Here are 13 crystals that contain indium, each with its bulk modulus, Poisson's ratio, maximum zone-centre phonon frequency without LO shift and transverse speed of sound as calculated by PET-OMAD-S. The calculations were run in UPET 0.3.1. It is worth keeping in mind that such calculations cannot tell whether every one of these crystals can be produced. Some of them are known only from theory.

```
crystal     structure  bulk modulus (GPa)  Poisson's ratio  max. phonon at Γ, no LO shift (cm⁻¹)  transverse speed of sound (km/s)
ScAl2InN4        P3m1              161.87             0.32                                   768                              3.81
CaIn2Sn        P4/mmm               44.79             0.29                                   186                              1.85
LaIn2N3         P-3m1              149.16             0.23                                   571                              3.48
Ga5InSbAs5       P3m1               57.60             0.27                                   259                              2.41
InAuPdSb         P3m1               98.26             0.38                                   191                              1.53
YInAu2        Heusler               99.96             0.38                                   152                              1.45
Y2ScInN4          R3m              173.61             0.26                                   598                              3.99
HfInIrRu        F-43m              203.73             0.28                                   197                              2.63
InAu2Pd          P3m1              125.36             0.41                                   206                              1.30
ZnIn2SnN4          Pm              132.75             0.32                                   606                              2.86
LuScIn2N4        P2/m              191.77             0.26                                   581                              3.54
GaIn3As3N        Pmm2               68.44             0.31                                   396                              2.27
In5As2P3           Cm               60.27             0.29                                   322                              2.37
```

The transverse speed of sound ranges from 1.30 km/s for InAu2Pd up to 3.99 km/s for Y2ScInN4. The transverse speed of sound and the maximum zone-centre phonon frequency without LO shift are broadly linked, in that crystals with a higher transverse speed of sound mostly show a higher maximum zone-centre phonon frequency without LO shift.

Compare CaIn2Sn and InAu2Pd: the transverse speed of sound is higher for CaIn2Sn (1.85 km/s, against 1.30 km/s), while the maximum zone-centre phonon frequency without LO shift is lower (186 cm⁻¹, against 206 cm⁻¹). Of the crystals in the table, 3 contain scandium. Their mean transverse speed of sound is 3.78 km/s, against 2.21 km/s for the others.